# Data set: change in volume per atom and distance to the site's neighbours of chlorine-doped crystals

This data set contains 15 chlorine-doped crystals. For each, UPET with PET-MAD-S 1.6 provides the calculated change in volume per atom and distance to the site's neighbours.

```
crystal	crystal structure	defect	change in volume (%)	mean distance to neighbours (Å)
Pb2SeS	P4/mmm	Cl-doped, cell of 32 atoms	1.80	3.2196
SnPb2Se3	P-3m1	Cl-doped, cell of 24 atoms	0.52	3.1616
Na4CaCS	P-6m2	Cl-doped, cell of 28 atoms	1.41	3.0441
PdTe	NiAs type	Cl-doped, cell of 32 atoms	-0.46	2.9107
ZnCdTe2	P3m1	Cl-doped, cell of 36 atoms	-0.45	2.8551
Zn3CdTe2Se2	Pm	Cl-doped, cell of 32 atoms	0.89	2.7275
Mo4BP2C	P-3m1	Cl-doped, cell of 32 atoms	1.03	2.6882
Ga2Se3	Cc	Cl-doped, cell of 50 atoms	0.56	2.5737
Cu3AsS4	Pmn2_1	Cl-doped, cell of 32 atoms	1.39	2.5133
W2MoN3	R32	Cl-doped, cell of 24 atoms	5.53	2.4432
BaRuO3	P6_3/mmc	Cl-doped, cell of 30 atoms	3.79	2.4385
WMoN2	P3m1	Cl-doped, cell of 32 atoms	3.41	2.3860
NbW2CN2	P-6m2	Cl-doped, cell of 24 atoms	3.64	2.3744
TaNb2CN2	P3m1	Cl-doped, cell of 24 atoms	2.58	2.3735
B13C2	R-3m	Cl-doped, cell of 30 atoms	3.26	1.8045
```

As a rule, though not without exceptions, the distance to the site's neighbours is smaller where the change in volume per atom is larger. Compare Cl-doped Pb2SeS with Cl-doped Ga2Se3: Cl-doped Pb2SeS has a larger change in volume per atom (1.80 % against 0.56 %), and still its distance to the site's neighbours is larger (3.2196 Å against 2.5737 Å). A further exception involves Cl-doped W2MoN3 and Cl-doped TaNb2CN2. Cl-doped W2MoN3 has the larger change in volume per atom (5.53 % against 2.58 %), but its distance to the site's neighbours is larger (2.4432 Å against 2.3735 Å). For the 3 crystals that contain tungsten, the change in volume per atom averages 4.19 %, compared with 1.36 % for the rest. Cl-doped PdTe shows the smallest change in volume per atom (-0.46 %), while Cl-doped W2MoN3 shows the largest (5.53 %).